The table below lists the band gap and ionisation energy of 8 sheets that contain tin, all calculated with rev-vdW-DF2 in VASP 6.6.1.

```
crystal                     form  band gap (eV)  ionisation energy (eV)
SnTe                single layer          0.613                   4.742
SnSb2Te4    parallel, Te over Sb          0.426                   4.894
V2Sn3O8             single layer          2.191                   5.791
BaSn2PbF8               2 layers          3.911                   6.054
SnSe2                   2 layers          0.573                   6.138
Hf4TiSnS12              2 layers          0.449                   6.529
ZrSnF6                  2 layers          4.127                   6.546
ZrSnS4              single layer          0.240                   6.710
```

No crystal in the table exceeds ZrSnF6 in band gap (4.127 eV), and none falls below ZrSnS4 (0.240 eV). Knowing the ionisation energy of a crystal here tells us little about its band gap.